# Results for iron interstitials: density of states near the Fermi level and maximum shift of a host atom

For 6 iron interstitials, we calculated density of states near the Fermi level and maximum shift of a host atom with PBEsol as implemented in the unnamed plane-wave code, and the results are collected below.

```
crystal,crystal structure,defect,DOS within 0.4 eV of the Fermi level (states/eV per atom),max. shift of a host atom (Å)
LaFeSi,P4/nmm,"Fe interstitial, cell of 25 atoms",0.89,0.29
Ga2FeTe4,P-42m,"Fe interstitial, cell of 29 atoms",0.52,0.10
Ti2MnFeO6,R3,"Fe interstitial, cell of 41 atoms",0.39,0.39
Ba2NbFeO6,P4/mmm,"Fe interstitial, cell of 31 atoms",0.33,0.50
ThFe2Si2,I4/mmm,"Fe interstitial, cell of 26 atoms",0.72,0.28
TiFeO3,R-3,"Fe interstitial, cell of 41 atoms",0.39,0.40
```

The largest maximum shift of a host atom in the table belongs to the Fe interstitial in Ba2NbFeO6 (0.50 Å), the smallest to the Fe interstitial in Ga2FeTe4 (0.10 Å). If you compare crystals two at a time, the one with the higher density of states near the Fermi level mostly has the smaller maximum shift of a host atom. Look at the Fe interstitial in LaFeSi and the Fe interstitial in Ga2FeTe4 to see that the rule is not strict: the Fe interstitial in LaFeSi has a higher density of states near the Fermi level (0.89 states/eV per atom against 0.52 states/eV per atom), but a larger maximum shift of a host atom (0.29 Å against 0.10 Å).